The table lists the maximum zone-centre phonon frequency without LO shift, elastic constant C13 and density of 11 crystals of space group P4/mmm, calculated with AM05 in SIESTA 5.4.2.

<table>
<tr><th>crystal</th><th>max. phonon at Γ, no LO shift (cm⁻¹)</th><th>C13 (GPa)</th><th>density (g/cm³)</th></tr>
<tr><td>KGeI2Br</td><td>74</td><td>8</td><td>3.90</td></tr>
<tr><td>CsPbIF2</td><td>110</td><td>9</td><td>5.16</td></tr>
<tr><td>KBaI2Br</td><td>154</td><td>3</td><td>3.07</td></tr>
<tr><td>MgZr2As3Cl</td><td>270</td><td>26</td><td>5.11</td></tr>
<tr><td>CsMg4As2P</td><td>317</td><td>10</td><td>3.24</td></tr>
<tr><td>RbMg4As2P</td><td>322</td><td>6</td><td>2.94</td></tr>
<tr><td>YAlN2</td><td>608</td><td>99</td><td>4.98</td></tr>
<tr><td>TaMoC2</td><td>615</td><td>145</td><td>11.85</td></tr>
<tr><td>TaNbC2</td><td>619</td><td>151</td><td>11.29</td></tr>
<tr><td>ScAlN2</td><td>635</td><td>130</td><td>4.16</td></tr>
<tr><td>Ba2ScTaO6</td><td>752</td><td>81</td><td>7.15</td></tr>
</table>

Compared pair by pair, the crystal whose density is higher usually has the higher elastic constant C13 too. CsPbIF2 and ScAlN2 run counter to this tendency. The density of CsPbIF2 (5.16 g/cm³) exceeds that of ScAlN2 (4.16 g/cm³), whereas the elastic constant C13 of CsPbIF2 (9 GPa) is lower than that of ScAlN2 (130 GPa). These results say nothing about whether each crystal can actually be made, and some are known only from calculations.